## Values of minimum direct gap and volume per atom in a set of crystals that contain aluminium

For 9 crystals that contain aluminium, the minimum direct gap and volume per atom were calculated with r2SCAN+D3(BJ) using the unnamed code, and the results are collected below. The listed mean atomic mass derives from composition alone, not from the calculations.

```
crystal      structure  minimum direct gap (eV)  volume per atom (Å³)  mean atomic mass (u)
AlCuO2        P6_3/mmc                    2.813                  9.78                 30.63
NbAlO4            C2/m                    4.279                 11.68                 30.65
AlGa4P5           Imm2                    1.965                 20.05                 46.07
AlP           wurtzite                    2.957                 20.31                 28.98
AlAs       zinc blende                    2.737                 22.60                 50.95
AlGaIn4P6           Cm                    1.498                 23.54                 61.82
Al4Se3S           P3m1                    2.716                 24.12                 47.11
Al2Cd2Se5        P-3m1                    1.081                 24.26                 74.85
Al2SbP             R3m                    0.926                 24.40                 51.67
```

A higher mean atomic mass mostly goes with a smaller minimum direct gap, though not in every case. The trend does not hold for AlAs and AlGa4P5, among others: AlAs has the higher mean atomic mass of the two (50.95 u against 46.07 u) but a larger minimum direct gap (2.737 eV against 1.965 eV). The mean atomic mass of AlAs (50.95 u) is close to that of Al2SbP (51.67 u), yet their minimum direct gap values differ clearly (2.737 eV and 0.926 eV).